**Mean nearest-neighbour distance and surface energy across films with (11-20) faces that contain carbon**

This table holds mean nearest-neighbour distance and surface energy for 16 films with (11-20) faces that contain carbon. The values come from SevenNet-l3i5 calculations in SevenNet 0.13.0.

\begin{tabular}{lrrrr}
\hline
crystal & crystal structure & film & mean nearest-neighbour distance (Å) & surface energy (J/m²) \\
\hline
TiTaAlC(11-20) & P-3m1 & 7.7 Å & 2.26 & 2.26 \\
SnGeSiC(11-20) & R3m & 11.2 Å & 2.05 & 0.87 \\
ZrWC(11-20) & P3m1 & 7.8 Å & 2.12 & 2.82 \\
Y2C(11-20) & R-3m & 8.9 Å & 2.33 & 1.09 \\
TaNbC2(11-20) & P-6m2 & 9.1 Å & 2.18 & 2.18 \\
Si3Ge2C(11-20) & P3m1 & 5.5 Å & 2.14 & 0.52 \\
Ti2VCN2(11-20) & P3m1 & 4.4 Å & 1.96 & 2.73 \\
TaSiC2(11-20) & P6\_3mc & 8.0 Å & 1.92 & 1.67 \\
Al4C3(11-20) & R-3m & 6.7 Å & 1.95 & 1.75 \\
Zr2CS(11-20) & P6\_3/mmc & 6.8 Å & 2.33 & 1.68 \\
ZrNbC2(11-20) & R-3m & 9.7 Å & 2.17 & 2.56 \\
WSiC2(11-20) & P6\_3mc & 7.8 Å & 1.90 & 2.61 \\
La2CCl(11-20) & R-3m & 3.8 Å & 2.52 & 0.35 \\
BaMgC2O6(11-20) & R-3m & 5.0 Å & 1.50 & 0.70 \\
KCaCO3F(11-20) & P-6m2 & 7.7 Å & 1.79 & 0.44 \\
AlInTeC(11-20) & R3m & 5.4 Å & 2.23 & 0.56 \\
\hline
\end{tabular}

Across these entries, mean nearest-neighbour distance and surface energy vary without a clear connection. For TaNbC2(11-20) and Si3Ge2C(11-20), the mean nearest-neighbour distance is close (2.18 Å, 2.14 Å), while the surface energy is not (2.18 J/m², 0.52 J/m²).